**Calculated band gap and lattice parameter a across crystals of space group I4/mmm that contain carbon**

For 8 crystals of space group I4/mmm that contain carbon, we calculate the band gap and lattice parameter a with PBE, running the calculations in SIESTA, and collect the results in the table below. Band gaps from PBE usually come out smaller than measured ones.

```
crystal  band gap (eV)  a (Å)
CaC2              1.28  3.895
Ta4NbC5           0.00  3.168
NbV4C5            0.00  3.011
Ti4TaC5           0.00  3.095
MgC2              1.51  3.621
LaC2              0.00  3.939
C                 2.64  4.404
SrC2              1.66  4.134
```

Replacing one element by the next in its group moves the band gap up at some steps and down at others, as in MgC2 1.51 eV, CaC2 1.28 eV, SrC2 1.66 eV. Where the band gap is larger, the lattice parameter a tends to be larger too. With a band gap of 1.51 eV, MgC2 outranks LaC2 at 0.00 eV. Its lattice parameter a, however, comes out smaller: 3.621 Å for MgC2 against 3.939 Å for LaC2.